Work function and surface energy of films that contain nitrogen

Below are work function and surface energy of 13 films that contain nitrogen. None of the values is measured. They were computed in the unnamed code with r2SCAN.

\begin{tabular}{lrrrr}
\hline
crystal & crystal structure & film & work function (eV) & surface energy (J/m²) \\
\hline
ZrTi2N2O(110) & I4mm & 10.9 Å & 2.2 & 1.2 \\
Y4HfN5(110) & I4/m & 5.3 Å & 2.3 & 1.9 \\
Ba6NO3F2(010) & C2/m & 17.6 Å & 2.4 & 0.4 \\
Hf3TiC2N2(110) & P4mm & 4.5 Å & 2.6 & 1.8 \\
ZrTi4N5(001) & I4/m & 6.4 Å & 2.6 & 1.4 \\
Y4TaN5(110) & I4 & 21.1 Å & 2.6 & 1.9 \\
Ta4N5(001) & I4/m & 4.3 Å & 2.9 & 1.5 \\
ZrHfCN(11-20) & R3m & 9.7 Å & 3.1 & 3.3 \\
ZrHfN(100) & Cmmm & 15.0 Å & 3.6 & 2.3 \\
WMoN2(110) & Pmm2 & 5.0 Å & 3.8 & 1.9 \\
NbN(11-20) & WC type & 7.3 Å & 4.1 & 3.2 \\
TaMo3N4(10-10) & P-3m1 & 4.9 Å & 4.3 & 1.4 \\
AlInSbN(11-20) & P3m1 & 9.7 Å & 4.6 & 0.2 \\
\hline
\end{tabular}

There is no clear pattern between the surface energy and the work function in this data. For work function, AlInSbN(11-20) leads with 4.6 eV. ZrTi2N2O(110) comes last with 2.2 eV. Mean work function: 2.5 eV for the 3 crystals that contain titanium, 3.4 eV for all others.